Listed below are density, effective hole mass and mean nearest-neighbour distance of 9 crystals that contain sulfur. All values were calculated with r2SCAN using VASP 6.6.1.

| crystal | structure | density (g/cm³) | hole mass (mₑ) | mean nearest-neighbour distance (Å) |
|---|---|---|---|---|
| WS3 | P4/ncc | 4.617 | 1.007 | 2.199 |
| Zn3Be2HgS6 | P3m1 | 4.474 | 0.631 | 2.243 |
| MgBeCd2S4 | P3m1 | 3.652 | 0.574 | 2.357 |
| MgZn2CdS4 | P3m1 | 3.781 | 0.590 | 2.385 |
| NaAlHg2S4 | I-42m | 4.957 | 0.652 | 2.390 |
| La2HfS2N2 | P-6m2 | 6.435 | 0.290 | 2.489 |
| GaIn3S6 | R3 | 4.745 | 0.688 | 2.501 |
| Cd4TeSeS2 | P1 | 5.238 | 0.294 | 2.597 |
| CaMgS2 | P4/mmm | 2.590 | 0.494 | 2.741 |

La2HfS2N2 has the highest density in the table, 6.435 g/cm³. The lowest belongs to CaMgS2, with 2.590 g/cm³. The table shows no clear tendency connecting density with mean nearest-neighbour distance. For the 3 crystals that contain magnesium, the density averages 3.341 g/cm³. The remaining crystals average 5.078 g/cm³.